Calculations with MACE-MPA-0 in MACE gave the surface energy and mean nearest-neighbour distance listed here for 8 films with (11-20) faces.

```
crystal,crystal structure,film,surface energy (J/m²),mean nearest-neighbour distance (Å)
SnPb4Te2Se3(11-20),R3m,6.7 Å,0.335,2.8728
ZnSnSb2(11-20),R3m,6.7 Å,0.343,2.7074
In2SbAs(11-20),P3m1,9.0 Å,0.346,2.6967
AlInAsP(11-20),P3m1,4.1 Å,0.430,2.3912
TiAl3Cu(11-20),P3m1,4.2 Å,1.169,2.5765
MgTiO3(11-20),R-3,7.6 Å,1.192,1.9004
WP(11-20),WC type,9.6 Å,2.203,2.4275
VWCN(11-20),R3m,4.5 Å,2.244,2.0124
```

The surface energy and the mean nearest-neighbour distance tend to move in opposite directions: a higher surface energy usually goes with a smaller mean nearest-neighbour distance. TiAl3Cu(11-20) departs from this pattern relative to AlInAsP(11-20). Its surface energy is higher, 1.169 J/m² against 0.430 J/m², while its mean nearest-neighbour distance is larger, 2.5765 Å against 2.3912 Å. Although their surface energies are close (1.169 J/m² for TiAl3Cu(11-20), 1.192 J/m² for MgTiO3(11-20)), the mean nearest-neighbour distance of TiAl3Cu(11-20) is 2.5765 Å and that of MgTiO3(11-20) is 1.9004 Å.